For 15 crystals of two elements, Debye temperature, mean nearest-neighbour distance and Poisson's ratio were computed at the SevenNet-0 level using SevenNet 0.13.0 and are summarized in the table.

```
crystal     structure  elastic Debye temperature (K)  mean nearest-neighbour distance (Å)  Poisson's ratio
Nb2C        CdI2 type                         387.92                                 2.20             0.37
InN         rock salt                         408.21                                 2.36             0.32
CoCu7           P-6m2                         269.02                                 2.37             0.39
Co9Cu5           Amm2                         349.14                                 2.43             0.37
Ni3Pd            Pmmm                         339.30                                 2.48             0.38
Li3P            Fm-3m                         515.08                                 2.58             0.24
ReMo3           Pm-3n                         334.14                                 2.59             0.39
NiPt           P4/mmm                         299.81                                 2.64             0.36
MnAl3      Cu3Au type                         292.91                                 2.71             0.40
HfGe        rock salt                         219.22                                 2.72             0.36
HgSe      zinc blende                         118.19                                 2.72             0.40
ZnTe           P6_422                         171.81                                 2.72             0.36
Hf3Au4            R-3                         135.69                                 2.79             0.44
InAg3      Cu3Au type                         140.69                                 3.00             0.43
Mg2Pb    antifluorite                         179.66                                 3.00             0.32
```

The data show a general trend of mean nearest-neighbour distance falling with increasing Debye temperature. Compared with HgSe, Mg2Pb has a higher Debye temperature (179.66 K against 118.19 K), while its mean nearest-neighbour distance is larger (3.00 Å against 2.72 Å).